Table of effective electron mass and density: crystals of three elements

Calculated with r2SCAN+D4 in the unnamed plane-wave code, the effective electron mass and density of 11 crystals of three elements are listed here.

```
crystal   structure  electron mass (mₑ)  density (g/cm³)
In4Se3S          Pm                 0.1             5.20
GaAlSb2      Pmn2_1                 0.2             4.90
Ga2Se2S        Imm2                 0.2             4.61
CaMg2Sb2      P-3m1                 0.3             3.92
Sr2NF         Fd-3m                 0.4             4.63
AlGaS3          R3c                 0.5             3.66
MgZnF4       I4_1md                 0.5             4.12
MgSbSe3         R-3                 0.5             4.74
KBeN           Cmce                 0.6             2.57
BaCaO4       P2_1/c                 0.8             4.46
H3C4O        P2_1/c                 2.9             1.40
```

The density is highest for In4Se3S and lowest for H3C4O. Crystals with a larger effective electron mass mostly have a lower density.

The tendency fails for MgSbSe3 and CaMg2Sb2: effective electron mass 0.5 mₑ against 0.3 mₑ, density 4.74 g/cm³ against 3.92 g/cm³. The crystal with the larger effective electron mass, MgSbSe3, has the higher density. Mean density: 4.85 g/cm³ for the 3 crystals that contain selenium, 3.71 g/cm³ for the others.